For 9 films that contain titanium, the table gives work function and density of states near the Fermi level. The values come from RPBE calculations that I run in Quantum ESPRESSO. I relaxed the crystal structures beforehand with PBE, a different method from the one behind these values.

\begin{tabular}{lrrrr}
\hline
crystal & crystal structure & film & work function (eV) & DOS within 0.2 eV of the Fermi level (states/eV per atom) \\
\hline
ZrTiN(100) & Pmn2\_1 & 7.9 Å & 3.0 & 0.845 \\
Ti5Al9Ag6(100) & – & 10 Å, Ag at the surface & 3.9 & 0.736 \\
TiAl3(100) & – & 10 Å, Al at the surface & 4.3 & 0.721 \\
HfTiSi4(010) & Amm2 & 7.2 Å & 4.4 & 0.709 \\
TiSi2(100) & Fddd & 8.4 Å & 3.8 & 0.637 \\
TiNbNi2Si4(100) & – & 8 Å, Nb at the surface & 4.3 & 0.521 \\
TiNiSi2(100) & – & 8 Å, Ti at the surface & 4.2 & 0.469 \\
HfTiNi2Si4(100) & – & 8 Å, Hf at the surface & 4.0 & 0.393 \\
ZrTiNi2Si4(100) & – & 8 Å, Zr at the surface & 3.8 & 0.390 \\
\hline
\end{tabular}

Between the density of states near the Fermi level and the work function, this table shows no clear relation. The work function is largest for HfTiSi4(010), at 4.4 eV, and smallest for ZrTiN(100), at 3.0 eV.